**Net spin moment per atom, degree of spin polarisation near the Fermi level and density of states near the Fermi level in crystals that contain barium, computed values**

For 7 crystals that contain barium, net spin moment per atom, degree of spin polarisation near the Fermi level and density of states near the Fermi level were computed using LDA in Quantum ESPRESSO, and the results are collected below. Geometries come from an earlier relaxation with PBE.

| crystal | structure | net moment per atom (μB) | degree of spin polarisation (%) | DOS within 0.2 eV of the Fermi level (states/eV per atom) |
|---|---|---|---|---|
| Ba2FeMoO6 | Fm-3m | 0.400 | 99.99 | 0.2 |
| BaRu2PbO6 | Imm2 | 0.303 | 2.31 | 0.7 |
| BaSrRu2O6 | Imm2 | 0.297 | 4.54 | 0.7 |
| BaRu2PbO6 | I-42m | 0.270 | 3.28 | 0.7 |
| BaRuO3 | cubic perovskite | 0.235 | 6.11 | 0.8 |
| Ba2HfCrO6 | P4/mmm | 0.200 | 99.70 | 0.4 |
| Ba2HfVO6 | P4/mmm | 0.077 | 76.37 | 0.3 |

- At 0.400 μB, the net spin moment per atom of Ba2FeMoO6 is the largest in the set, while Ba2HfVO6 sits at the bottom with 0.077 μB.
- For these entries, degree of spin polarisation near the Fermi level and net spin moment per atom appear unrelated.
- The degree of spin polarisation near the Fermi level hardly separates Ba2FeMoO6 (99.99 %) from Ba2HfCrO6 (99.70 %), yet the net spin moment per atom does: 0.400 μB against 0.200 μB.